# Minimum direct gaps of crystals that contain oxygen

For 12 crystals that contain oxygen, minimum direct gaps were calculated with B3LYP in VASP 6.6.1 and are tabulated below. Structures were relaxed beforehand with PBE. Unlike the other columns, the mean atomic mass is fixed by the formula alone.

| crystal | structure | mean atomic mass (u) | minimum direct gap (eV) |
|---|---|---|---|
| LaZnSbO | P4/nmm | 85.5 | 1.0 |
| ZrHf3O8 | P1 | 62.9 | 5.8 |
| BaZr2PbO6 | P4/mmm | 62.3 | 5.2 |
| Cd2GeSnO6 | R3 | 51.2 | 2.6 |
| ScInCu2O4 | P-3m1 | 43.9 | 3.2 |
| ScInO3 | R3c | 41.6 | 4.5 |
| ZrO2 | P4_2/nmc | 41.1 | 6.1 |
| HfTiSi2O8 | Immm | 34.2 | 3.3 |
| MgZrO3 | C2/m | 32.7 | 6.1 |
| Y2Si2O7 | C2/m | 31.5 | 6.9 |
| SiO2 | P4_12_12 | 20.0 | 7.5 |
| SiO2 | Fd-3m | 20.0 | 7.3 |

Among these crystals, SiO2 (P4_12_12) shows the largest minimum direct gap and LaZnSbO the smallest, with 7.5 eV and 1.0 eV. A larger minimum direct gap tends to go with a lower mean atomic mass. One departure: ZrHf3O8 exceeds ScInCu2O4 in minimum direct gap (5.8 eV against 3.2 eV), while its mean atomic mass of 62.9 u is higher than the 43.9 u of ScInCu2O4.

These calculations leave open whether all crystals can be made, and some are known only on paper.